The numbers in this table are calculated, not measured: density and volume per atom for 9 crystals of space group Pmm2, from PET-OMAD-S runs in UPET 0.3.1. The mean atomic mass doesn't depend on the calculations at all. It follows from the formula.

```
crystal       mean atomic mass (u)  density (g/cm³)  volume per atom (Å³)
Ca3SbP                       54.59             2.70                 33.57
In2BiSb                     140.09             8.20                 28.37
Ca2Li2AsP                    33.32             2.77                 20.01
Ag3Sb                       111.34             9.80                 18.86
NbMoAs2                      84.67             8.58                 16.39
ZrHfV2Si2Ge2                 71.63             7.46                 15.93
Ba2TiPbO6                    62.57             7.23                 14.38
Ga4AsN3                      49.48             6.06                 13.56
TaWC2                        97.20            14.97                 10.78
```

Mean atomic mass and density tend to go up together here: where the mean atomic mass is higher, the density is mostly higher as well. Compare In2BiSb with TaWC2: mean atomic mass is 140.09 u and 97.20 u, density is 8.20 g/cm³ and 14.97 g/cm³. So In2BiSb has the higher mean atomic mass but the lower density.

For In2BiSb, the heavier atoms are outweighed by a larger volume per atom: 28.37 Å³, compared with 10.78 Å³ for TaWC2. That is why In2BiSb is the less dense of the two. Of all crystals in the table, TaWC2 has the highest density (14.97 g/cm³) and Ca3SbP the lowest density (2.70 g/cm³).